Crystals that contain tantalum: density, bulk modulus and maximum zone-centre phonon frequency without LO shift

This table covers 8 crystals that contain tantalum. For each, it gives the density, bulk modulus and maximum zone-centre phonon frequency without LO shift, calculated with PBEsol in VASP 6.6.1.

| crystal | density (g/cm³) | bulk modulus (GPa) | max. phonon at Γ, no LO shift (cm⁻¹) |
|---|---|---|---|
| TaRu3 (Cu3Au type) | 14.04 | 307.01 | 208.96 |
| Ta2Co (I4/mcm) | 15.48 | 240.96 | 331.52 |
| TaVGe (P3m1) | 10.50 | 167.57 | 298.84 |
| YTaO4 (P2/c) | 7.63 | 156.46 | 802.69 |
| TaNbAs4 (Cm) | 8.96 | 142.90 | 290.19 |
| TaAl3 (P4/mmm) | 6.62 | 113.54 | 295.32 |
| CaTa2O6 (P-31m) | 6.95 | 111.65 | 746.46 |
| TaNbTe8 (P422) | 7.50 | 38.91 | 220.04 |

Density and bulk modulus mostly rise together. A higher density usually comes with a higher bulk modulus. TaNbTe8 and TaAl3 go against this trend. The density of TaNbTe8 is higher (7.50 g/cm³ against 6.62 g/cm³). Yet its bulk modulus is lower: 38.91 GPa against 113.54 GPa. The density of YTaO4 (7.63 g/cm³) is close to that of TaNbTe8 (7.50 g/cm³). The bulk modulus, however, is 156.46 GPa for YTaO4 and 38.91 GPa for TaNbTe8. The density is highest for Ta2Co, at 15.48 g/cm³, and lowest for TaAl3, at 6.62 g/cm³.